With PBEsol in GPAW, the volume per atom and density were calculated for 12 crystals of space group P4/mmm that contain hydrogen, and the table collects the results. No calculation is needed for the mean atomic mass, which follows from the formula.

| crystal | volume per atom (Å³) | mean atomic mass (u) | density (g/cm³) |
|---|---|---|---|
| MgAlHC | 9.9 | 16.08 | 2.7 |
| GaH2F | 11.8 | 22.68 | 3.2 |
| InH2F | 15.1 | 33.96 | 3.7 |
| TlH2F | 16.3 | 56.35 | 5.7 |
| K4NiPtH4 | 19.3 | 41.42 | 3.6 |
| HfTeH2 | 20.5 | 77.03 | 6.3 |
| Sr2PH | 24.1 | 51.81 | 3.6 |
| Sr2AsH | 25.5 | 62.79 | 4.1 |
| Sr2SbH | 29.2 | 74.50 | 4.2 |
| Sr2BiH | 30.4 | 96.31 | 5.3 |
| CsK2TeH | 33.3 | 67.94 | 3.4 |
| Cs2KTeH | 36.3 | 86.71 | 4.0 |

- Crystals with a higher mean atomic mass tend to have a larger volume per atom as well.
- The tendency does not hold for HfTeH2 and Sr2AsH: the mean atomic mass of HfTeH2 is higher (77.03 u against 62.79 u), but its volume per atom, 20.5 Å³, is smaller than that of Sr2AsH, 25.5 Å³.
- Of the crystals listed, Cs2KTeH has the largest volume per atom, at 36.3 Å³, and MgAlHC the smallest volume per atom, at 9.9 Å³.